For each of 7 films that contain copper, the maximum atomic spin moment and work function were calculated using PBE as implemented in CP2K 2026.2, and the results are collected in the following table. Prior to these calculations, the geometries were optimised with PBEsol.

```
crystal,crystal structure,film,max. spin moment of an atom (μB),work function (eV)
Al6Ni5Cu4Ru5(110),–,"10 Å, Cu at the surface",0.0,4.903
CrCuS2(11-20),R3m,5.2 Å,3.4,4.820
Co2Cu3(001),Immm,6.1 Å,1.6,4.732
NiCu(11-20),WC type,7.4 Å,0.6,4.482
CoNiCu(11-20),P3m1,6.2 Å,2.0,4.471
TiAlCuIr(110),–,"8 Å, Ti at the surface",0.1,4.204
SrFeCuO3(010),Amm2,3.9 Å,3.3,3.861
```

The maximum atomic spin moment and the work function do not appear to be correlated in any obvious way for these crystals. Of the crystals listed, 3 contain nickel. Their maximum atomic spin moment averages 0.9 μB, whereas the remaining crystals average 2.1 μB.